Computed volume per atom and density of crystals that contain selenium

Using PBEsol in VASP 6.6.1, we calculated the volume per atom and density of 11 crystals that contain selenium, which the table below summarizes. No calculation enters the mean atomic mass, which is fixed by the chemical formula. Whether each of these crystals can be synthesised is not established by such calculations. Some of them exist only on paper.

| crystal | volume per atom (Å³) | density (g/cm³) | mean atomic mass (u) |
|---|---|---|---|
| MgZnHg2Se4 (P-4m2) | 26.5 | 6.32 | 101 |
| SnPb3TeSe2S (Pmmm) | 28.4 | 7.73 | 132 |
| HgSe (P6_3mc) | 29.0 | 8.00 | 140 |
| CsPt2Se3 (R-3m) | 28.1 | 7.49 | 127 |
| Zn3PbTe2Se2 (Cm) | 27.6 | 6.13 | 102 |
| In4Cu4SeS7 (Imm2) | 21.2 | 4.98 | 64 |
| CdHg3Te3Se (R3m) | 33.1 | 7.38 | 147 |
| V3As2Se3 (P-62m) | 17.1 | 6.55 | 67 |
| KCu4Se3 (P4/mmm) | 18.8 | 5.85 | 66 |
| Zn6TeSe4S (P3m1) | 22.8 | 5.27 | 72 |
| Cd4Hg2Te5Se (P3m1) | 33.3 | 6.51 | 131 |

Values of the volume per atom lie between 17.1 Å³, for V3As2Se3, and 33.3 Å³, for Cd4Hg2Te5Se. Where the mean atomic mass is higher, the volume per atom is usually larger too. The trend does not hold for HgSe and Cd4Hg2Te5Se. Although the mean atomic mass of HgSe is higher (140 u compared with 131 u), its volume per atom is smaller, at 29.0 Å³ against 33.3 Å³. A further exception involves V3As2Se3 and In4Cu4SeS7: V3As2Se3 has the higher mean atomic mass (67 u against 64 u for In4Cu4SeS7), while its volume per atom (17.1 Å³) is smaller than that of In4Cu4SeS7 (21.2 Å³).